The maximum atomic spin moment and degree of spin polarisation near the Fermi level of crystals that contain palladium from calculations

We use SIESTA with BLYP to calculate the maximum atomic spin moment and degree of spin polarisation near the Fermi level of 13 crystals that contain palladium. The table shows the results. The calculations use crystal structures that we relax beforehand with PBEsol. We do not calculate the mean atomic mass. We take it from the formula of each crystal.

```
crystal     structure  mean atomic mass (u)  max. spin moment of an atom (μB)  degree of spin polarisation (%)
Co2Pd2SiGe      P-6m2                 71.90                              0.78                               26
Fe2PdPt          Pmmm                103.30                              2.86                               51
CoNiPd2          P3m1                 82.62                              1.87                               69
FePd6Pt        P4/mmm                111.18                              3.22                               29
Fe2CoPd5       P4/mmm                 87.84                              3.15                               60
FeCoNiPd         Pmmm                 69.97                              2.90                               63
MnCoNiPd         Pmm2                 69.75                              3.32                               49
VNiPd          P4/nmm                 72.02                              0.88                               36
Fe3CoPd2         P3m1                 73.22                              2.80                               70
FeNiPd           Imm2                 73.65                              2.91                               60
Co5Pd             R32                 66.85                              1.67                               69
CoPd             C2/m                 82.68                              1.85                               79
NiPd             R-3m                 82.56                              0.79                               79
```

The degree of spin polarisation near the Fermi level is almost the same for Fe3CoPd2 (70 %) and Co5Pd (69 %). Their maximum atomic spin moments, 2.80 μB and 1.67 μB, are clearly different. The maximum atomic spin moment does not follow the degree of spin polarisation near the Fermi level in any clear way here.